Calculations with PBEsol in SIESTA 5.4.2 gave the lattice parameter a and maximum zone-centre phonon frequency without LO shift of 11 crystals of space group P3m1 that contain antimony, which are listed in the table.

| crystal | a (Å) | max. phonon at Γ, no LO shift (cm⁻¹) |
|---|---|---|
| CaZn2SbAs | 4.288 | 202.4 |
| In2SbP | 4.394 | 295.0 |
| InAlSb2 | 4.487 | 309.6 |
| AlGa2SbAs2 | 4.152 | 335.2 |
| Al3SbAs2 | 4.144 | 370.1 |
| Al3BiSbP | 4.253 | 416.1 |
| AlGaSbP | 4.113 | 420.2 |
| InBSb2 | 4.094 | 508.2 |
| AlBSb2 | 3.995 | 545.7 |
| AlInSbN | 3.905 | 650.4 |
| GaBSbAs | 3.338 | 706.1 |

Where the maximum zone-centre phonon frequency without LO shift was higher, the lattice parameter a was mostly smaller. InAlSb2 and CaZn2SbAs did not fit this. The maximum zone-centre phonon frequency without LO shift of InAlSb2 was higher (309.6 cm⁻¹ against 202.4 cm⁻¹), but its lattice parameter a, 4.487 Å, was larger than the 4.288 Å of CaZn2SbAs.